**Table of minimum direct gaps for crystals that contain titanium**

In the table, 7 crystals that contain titanium are listed together with their minimum direct gaps, obtained from G0W0@r2SCAN calculations performed in VASP 6.6.1. Prior to these calculations, the structures had been relaxed using PBEsol. Unlike the other columns, the mean atomic mass is obtained directly from the composition.

| crystal | minimum direct gap (eV) | mean atomic mass (u) |
|---|---|---|
| TiSi3O8 (Cmmm) | 4.212 | 21.68 |
| Ca2Ti2S3O3 (Fmm2) | 1.837 | 32.01 |
| Zr2HfTiO8 (C222) | 4.940 | 44.73 |
| Ba2ZrTiO6 (Fm-3m) | 4.001 | 50.97 |
| Ba2TiSnO6 (Fm-3m) | 4.878 | 53.72 |
| Ba2HfTiO6 (Fm-3m) | 4.165 | 59.70 |
| Ba2TiPbO6 (Fm-3m) | 2.809 | 62.57 |

The smallest minimum direct gap was calculated for Ca2Ti2S3O3, 1.837 eV, whereas Zr2HfTiO8 reaches the largest minimum direct gap in the set, 4.940 eV. No clear relation between minimum direct gap and mean atomic mass is apparent in this table. TiSi3O8 and Ba2HfTiO6 have nearly the same minimum direct gap (4.212 eV and 4.165 eV) but clearly different mean atomic masses (21.68 u and 59.70 u).